### Calculated maximum zone-centre phonon frequency without LO shift, minimum optical phonon frequency and minimum direct gap of crystals of space group R-3m that contain sulfur

For 7 crystals of space group R-3m that contain sulfur, we collect here the maximum zone-centre phonon frequency without LO shift, minimum optical phonon frequency and minimum direct gap as calculated with PBE using CP2K. The mean atomic mass in the table requires no calculation, since it follows from the formula.

```
crystal   mean atomic mass (u)  max. phonon at Γ, no LO shift (cm⁻¹)  min. optical phonon at Γ (cm⁻¹)  minimum direct gap (eV)
Pb7Se3S4                129.68                                   218                            22.74                    0.456
KAsS2                    44.53                                   271                            26.47                    1.732
HgPbS2                  117.98                                   220                            26.69                    0.817
LiSbS2                   48.21                                   285                            36.73                    1.017
CuInS2                   60.62                                   404                            66.23                    0.888
LiGaS2                   35.20                                   364                           131.78                    1.494
LiScS2                   29.00                                   367                           181.29                    2.431
```

The highest maximum zone-centre phonon frequency without LO shift in the table belongs to CuInS2 (404 cm⁻¹), and the lowest to Pb7Se3S4 (218 cm⁻¹). The minimum optical phonon frequency and the maximum zone-centre phonon frequency without LO shift tend to rise together, with a higher minimum optical phonon frequency generally accompanied by a higher maximum zone-centre phonon frequency without LO shift. HgPbS2 does not fit this tendency: its minimum optical phonon frequency is higher than that of KAsS2 (26.69 cm⁻¹ against 26.47 cm⁻¹), yet its maximum zone-centre phonon frequency without LO shift is lower (220 cm⁻¹ against 271 cm⁻¹).